### Worked example: Young's modulus, effective electron mass and static permittivity of crystals that contain oxygen

The values in the table are not measured but calculated: Young's modulus, effective electron mass and static permittivity for 9 crystals that contain oxygen, obtained with PBEsol in VASP 6.6.1.

| crystal | structure | Young's modulus (GPa) | electron mass (mₑ) | static relative permittivity |
|---|---|---|---|---|
| LiHgAs3O6 | R3 | 29 | 0.843 | 10.3 |
| Ba2CuIO2 | R-3m | 40 | 0.846 | 8.8 |
| Li3NbO8 | I-42m | 75 | 0.888 | 11.7 |
| ZrTiCd2O6 | R3 | 112 | 0.458 | 29.5 |
| ZrHfGe2O8 | P2 | 145 | 0.474 | 14.6 |
| ZnGa4CdO8 | F-43m | 173 | 0.215 | 11.6 |
| Zr3HfO8 | P-4m2 | 199 | 0.814 | 54.7 |
| Hf2GeSnO8 | Cmmm | 274 | 0.337 | 18.7 |
| Al2O3 | R-3c | 383 | 0.380 | 10.2 |

The Young's modulus ranges from 29 GPa for LiHgAs3O6 up to 383 GPa for Al2O3. On the whole, the effective electron mass decreases as the Young's modulus increases. Not every pair follows this. Although Li3NbO8 has a higher Young's modulus than LiHgAs3O6 (75 GPa against 29 GPa), its effective electron mass is larger (0.888 mₑ against 0.843 mₑ).